# Calculated volume per atom, density and basal-plane lattice thermal conductivity at 300 K of crystals that contain boron

The table covers 13 crystals that contain boron. Each row gives the volume per atom, density and basal-plane lattice thermal conductivity at 300 K as calculated with PET-OMat-S+D3(BJ) in UPET.

```
crystal	volume per atom (Å³)	density (g/cm³)	basal-plane lattice thermal conductivity at 300 K (W/(m K))
B6O (R-3m)	7.3	2.65	240.9
B6P (R-3m)	8.6	2.65	213.8
AlBP2 (P-4m2)	15.6	2.66	104.9
LiGeBS4 (I-4)	18.5	2.80	7.4
AlBPN (P3m1)	11.3	3.03	219.8
BP (wurtzite)	11.4	3.03	443.6
Al2BAsP2 (I-4m2)	17.8	3.13	31.8
AlBN2 (P-4m2)	8.1	3.39	113.6
LiGeBO4 (I-4)	10.1	3.64	19.8
B6As (R-3m)	9.1	3.65	127.3
GaInBP3 (P3m1)	18.8	4.25	9.6
AlBAs2 (P-4m2)	18.0	4.32	81.8
LiGeBSe4 (I-4)	21.9	4.39	4.1
```

LiGeBSe4 sits at the low end with a basal-plane lattice thermal conductivity at 300 K of 4.1 W/(m K), and BP at the high end with 443.6 W/(m K). The basal-plane lattice thermal conductivity at 300 K and the volume per atom tend to move in opposite directions in this table. An exception to this is BP compared with AlBN2. Its basal-plane lattice thermal conductivity at 300 K is higher (443.6 W/(m K) against 113.6 W/(m K)), and still its volume per atom (11.4 Å³) is larger than that of AlBN2 (8.1 Å³). Of these crystals, 3 contain germanium. Their mean basal-plane lattice thermal conductivity at 300 K is 10.4 W/(m K), while the others have a mean of 158.7 W/(m K).